Calculated band gaps for crystals of space group R3

This file covers 9 crystals of space group R3. Their band gaps are results of calculations with rVV10 in VASP 6.6.1, not measured values. Prior to these calculations, all structures had been relaxed using r2SCAN. Mean atomic masses are derived from the formulas and do not depend on the calculations.

<table>
<tr><th>crystal</th><th>band gap (eV)</th><th>mean atomic mass (u)</th></tr>
<tr><td>Li7VO6</td><td>1.82</td><td>13.97</td></tr>
<tr><td>Li7NbO6</td><td>3.82</td><td>16.96</td></tr>
<tr><td>Li7SbO6</td><td>3.83</td><td>19.02</td></tr>
<tr><td>Li7TaO6</td><td>4.48</td><td>23.25</td></tr>
<tr><td>Li7BiO6</td><td>2.17</td><td>25.25</td></tr>
<tr><td>Ni4Si3Ge</td><td>0.00</td><td>48.96</td></tr>
<tr><td>Cd2Ge2N3Cl3</td><td>0.90</td><td>51.85</td></tr>
<tr><td>Cd2Ge2Br3N3</td><td>0.00</td><td>65.18</td></tr>
<tr><td>Cd2Ge2I3N3</td><td>0.00</td><td>79.28</td></tr>
</table>

The band gap and the mean atomic mass broadly move in opposite directions: where the band gap is larger, the mean atomic mass is usually lower. The tendency does not hold for Li7TaO6 and Li7VO6. Although the band gap of Li7TaO6 is larger (4.48 eV compared with 1.82 eV), its mean atomic mass, 23.25 u, is higher than that of Li7VO6, 13.97 u. Separating the 4 crystals that contain germanium from the others gives mean values of the band gap of 0.23 eV and 3.22 eV, respectively. The band gap rises steadily down the group in the series Li7VO6 1.82 eV, Li7NbO6 3.82 eV, Li7TaO6 4.48 eV.